The following table covers 6 point defects in crystals that contain tantalum and gives their density of states near the Fermi level, change in volume per atom and distance to the site's neighbours as calculated with LAK in VASP 6.6.1.

| crystal | crystal structure | defect | DOS within 0.4 eV of the Fermi level (states/eV per atom) | change in volume (%) | mean distance to neighbours (Å) |
|---|---|---|---|---|---|
| TaNbSi2 | Pmm2 | 25% As | 0.5 | 3.151 | 2.9433 |
| Ta2Co | I4/mcm | 25% Fe, −1% biaxial strain in the (001) plane | 0.9 | 0.760 | 2.5958 |
| TaB2 | P6/mmm | Nb-doped, cell of 24 atoms | 0.3 | 0.129 | 2.4579 |
| Hf2Ta3C5 | I4/mmm | 20% O | 0.4 | 0.582 | 2.3205 |
| Ti2TaSiC2 | P-6m2 | 25% W | 0.4 | -0.332 | 2.2024 |
| TaNbC | P3m1 | 16.7% V | 0.3 | -1.867 | 2.1210 |

Crystals with a larger change in volume per atom mostly have a larger distance to the site's neighbours as well. Compare Hf2Ta3C5 with 20% O and Nb-doped TaB2. The change in volume per atom of Hf2Ta3C5 with 20% O is larger, 0.582 % against 0.129 %, yet its distance to the site's neighbours of 2.3205 Å is smaller than the 2.4579 Å of Nb-doped TaB2. At 2.9433 Å, the distance to the site's neighbours of TaNbSi2 with 25% As is the largest in the set. TaNbC with 16.7% V has the smallest, 2.1210 Å.